### Table of outward shift of the neighbours and maximum shift of a host atom for point defects in crystals that contain silicon

This table covers 8 point defects in crystals that contain silicon. For each, it gives the outward shift of the neighbours and maximum shift of a host atom. We calculated them with GFN1-xTB in tblite.

```
crystal	crystal structure	defect	mean outward shift of neighbours (Å)	max. shift of a host atom (Å)
SiGe2Sn	P3m1	Ge-on-Sn antisite (site 2 of 3), cell of 36 atoms	-0.16	0.2
Si5Ge6Sn	Cm	Sn-on-Si antisite (site 4 of 5), cell of 36 atoms	0.17	0.2
Si2GeN4	P2_1/m	Si-on-Ge antisite, cell of 28 atoms	-0.11	0.1
SiSn	Imm2	Si-on-Sn antisite (site 2 of 3), cell of 30 atoms	-0.22	0.2
SiGe5Sn2	R3m	Ge-on-Sn antisite (next to 4 Ge), cell of 32 atoms	-0.13	0.2
SiGe	Cm	Ge-on-Si antisite (site 4 of 5), cell of 30 atoms	0.04	0.0
Si3Ge4Sn	Pmm2	Ge vacancy (next to 2 Si and 2 Sn), cell of 31 atoms	-0.64	0.8
SiGe3	R-3m	Si vacancy, cell of 71 atoms	-0.17	0.2
```

The maximum shift of a host atom tends to fall as the outward shift of the neighbours rises. When the outward shift of the neighbours is larger, the maximum shift of a host atom is mostly smaller. An exception is the Sn-on-Si antisite in Si5Ge6Sn. Its outward shift of the neighbours of 0.17 Å is larger than the -0.11 Å of the Si-on-Ge antisite in Si2GeN4. Its maximum shift of a host atom of 0.2 Å is larger than the 0.1 Å of the Si-on-Ge antisite in Si2GeN4. The outward shift of the neighbours ranges from -0.64 Å for the Ge vacancy in Si3Ge4Sn to 0.17 Å for the Sn-on-Si antisite in Si5Ge6Sn.